Below are 6 crystals that contain magnesium. For each one the table gives the maximum atomic spin moment, formation energy, density and volume per atom, as calculated with MS2 in VASP 6.6.1.

```json
[
  {"crystal": "LiNdMgHg", "structure": "F-43m", "max. spin moment of an atom (μB)": 3.152, "formation energy (eV/atom)": -0.17, "density (g/cm³)": 6.47, "volume per atom (Å³)": 24.1},
  {"crystal": "RbNdMgHg", "structure": "F-43m", "max. spin moment of an atom (μB)": 3.317, "formation energy (eV/atom)": 0.17, "density (g/cm³)": 5.50, "volume per atom (Å³)": 34.3},
  {"crystal": "MgVN2", "structure": "P6_3/mmc", "max. spin moment of an atom (μB)": 0.884, "formation energy (eV/atom)": -1.06, "density (g/cm³)": 4.72, "volume per atom (Å³)": 9.1},
  {"crystal": "MgMnTeSe", "structure": "Pmm2", "max. spin moment of an atom (μB)": 4.318, "formation energy (eV/atom)": -0.79, "density (g/cm³)": 4.17, "volume per atom (Å³)": 28.4},
  {"crystal": "NaNdMgHg", "structure": "F-43m", "max. spin moment of an atom (μB)": 3.218, "formation energy (eV/atom)": -0.08, "density (g/cm³)": 6.10, "volume per atom (Å³)": 26.7},
  {"crystal": "KNdMgHg", "structure": "F-43m", "max. spin moment of an atom (μB)": 3.293, "formation energy (eV/atom)": 0.10, "density (g/cm³)": 5.30, "volume per atom (Å³)": 32.0}
]
```

The largest maximum atomic spin moment in the table belongs to MgMnTeSe (4.318 μB). The smallest maximum atomic spin moment belongs to MgVN2 (0.884 μB). Crystals with a larger volume per atom tend to have a larger maximum atomic spin moment as well, though there are exceptions. Counterexample: RbNdMgHg, volume per atom 34.3 Å³, maximum atomic spin moment 3.317 μB, against MgMnTeSe, volume per atom 28.4 Å³, maximum atomic spin moment 4.318 μB. The volume per atom is larger for RbNdMgHg, the maximum atomic spin moment smaller. With one element replaced by its heavier group neighbour at each step, the maximum atomic spin moment climbs throughout: LiNdMgHg 3.152 μB, NaNdMgHg 3.218 μB, KNdMgHg 3.293 μB, RbNdMgHg 3.317 μB.